Calculated with r2SCAN in the unnamed code: shear modulus, bulk modulus and minimum direct gap for 16 crystals that contain indium. Mean atomic mass is not a calculated result. It follows from the formula.

```json
[
  {"crystal": "Li2LuInO4", "structure": "I-4m2", "shear modulus (GPa)": 39.33, "mean atomic mass (u)": 45.96, "bulk modulus (GPa)": 101.7, "minimum direct gap (eV)": 3.170},
  {"crystal": "InAlN2", "structure": "P4/mmm", "shear modulus (GPa)": 143.88, "mean atomic mass (u)": 42.45, "bulk modulus (GPa)": 221.1, "minimum direct gap (eV)": 3.023},
  {"crystal": "AlGa2InO6", "structure": "P-3m1", "shear modulus (GPa)": 80.59, "mean atomic mass (u)": 37.72, "bulk modulus (GPa)": 209.9, "minimum direct gap (eV)": 2.948},
  {"crystal": "ScGaIn2O6", "structure": "P-6m2", "shear modulus (GPa)": 71.63, "mean atomic mass (u)": 44.03, "bulk modulus (GPa)": 182.5, "minimum direct gap (eV)": 2.651},
  {"crystal": "Li2In2SeS3", "structure": "C2", "shear modulus (GPa)": 17.18, "mean atomic mass (u)": 52.33, "bulk modulus (GPa)": 38.8, "minimum direct gap (eV)": 2.499},
  {"crystal": "Sc2InN3", "structure": "Immm", "shear modulus (GPa)": 132.90, "mean atomic mass (u)": 41.13, "bulk modulus (GPa)": 202.7, "minimum direct gap (eV)": 2.082},
  {"crystal": "In2O3", "structure": "R-3c", "shear modulus (GPa)": 68.57, "mean atomic mass (u)": 55.53, "bulk modulus (GPa)": 176.5, "minimum direct gap (eV)": 1.836},
  {"crystal": "AlGaInN3", "structure": "Cm", "shear modulus (GPa)": 94.65, "mean atomic mass (u)": 42.26, "bulk modulus (GPa)": 179.7, "minimum direct gap (eV)": 1.677},
  {"crystal": "Y3Sc2InN6", "structure": "P3m1", "shear modulus (GPa)": 119.90, "mean atomic mass (u)": 46.29, "bulk modulus (GPa)": 183.1, "minimum direct gap (eV)": 1.493},
  {"crystal": "YSc4InN6", "structure": "Cm", "shear modulus (GPa)": 134.65, "mean atomic mass (u)": 38.97, "bulk modulus (GPa)": 196.8, "minimum direct gap (eV)": 1.330},
  {"crystal": "AlGaInN3", "structure": "P6_3mc", "shear modulus (GPa)": 89.18, "mean atomic mass (u)": 42.26, "bulk modulus (GPa)": 175.5, "minimum direct gap (eV)": 1.330},
  {"crystal": "LaIn2N3", "structure": "P-3m1", "shear modulus (GPa)": 64.72, "mean atomic mass (u)": 68.43, "bulk modulus (GPa)": 154.0, "minimum direct gap (eV)": 1.313},
  {"crystal": "GaInAg2S4", "structure": "I-4", "shear modulus (GPa)": 17.28, "mean atomic mass (u)": 66.07, "bulk modulus (GPa)": 63.4, "minimum direct gap (eV)": 1.167},
  {"crystal": "Ga3InAs4", "structure": "P3m1", "shear modulus (GPa)": 40.27, "mean atomic mass (u)": 77.96, "bulk modulus (GPa)": 66.9, "minimum direct gap (eV)": 0.373},
  {"crystal": "In3SbP2", "structure": "I-4m2", "shear modulus (GPa)": 28.80, "mean atomic mass (u)": 88.03, "bulk modulus (GPa)": 58.3, "minimum direct gap (eV)": 0.317},
  {"crystal": "GaIn5N6", "structure": "P31m", "shear modulus (GPa)": 63.43, "mean atomic mass (u)": 60.66, "bulk modulus (GPa)": 148.1, "minimum direct gap (eV)": 0.292}
]
```

- On the whole, shear modulus follows bulk modulus: the higher the bulk modulus, the higher the shear modulus, with exceptions.
- Compare AlGa2InO6 and Y3Sc2InN6. AlGa2InO6 has a higher bulk modulus (209.9 GPa vs 183.1 GPa), but its shear modulus is lower: 80.59 GPa vs 119.90 GPa.
- ScGaIn2O6 is another exception: its bulk modulus is higher than that of AlGaInN3 (P6_3mc) (182.5 GPa against 175.5 GPa), yet its shear modulus is lower (71.63 GPa against 89.18 GPa).
- The highest bulk modulus belongs to InAlN2 (221.1 GPa), the lowest bulk modulus to Li2In2SeS3 (38.8 GPa).
- For the 8 crystals that contain nitrogen, mean bulk modulus is 182.6 GPa. For all others it is 112.2 GPa.